**Single layers: electron affinity and band gap**

For 9 single layers, the electron affinity and band gap were calculated with HSE06 using Quantum ESPRESSO. The results are collected in the following table. The geometries were not relaxed in these calculations but taken from an earlier relaxation with r2SCAN.

```
crystal  electron affinity (eV)  band gap (eV)
CaH2O2                      0.9           5.16
CdCl2                       3.7           5.17
ZnBr2                       3.1           4.66
FeCl3                       5.6           3.08
ZrS3                        4.6           2.07
ZnCoBr4                     4.4           3.09
HfS3                        4.7           1.84
CdH2O2                      1.7           3.70
ZnH2O2                      1.1           3.87
```

The electron affinity and the band gap tend to move in opposite directions: where the electron affinity is larger, the band gap is mostly smaller. The tendency does not hold for CdCl2 and ZnH2O2. Although the electron affinity of CdCl2 is larger (3.7 eV, compared with 1.1 eV), its band gap of 5.17 eV is larger than the 3.87 eV of ZnH2O2. The electron affinity ranges from 0.9 eV for CaH2O2 to 5.6 eV for FeCl3. For the 3 entries that contain oxygen, the electron affinity averages 1.2 eV. The remaining entries average 4.3 eV.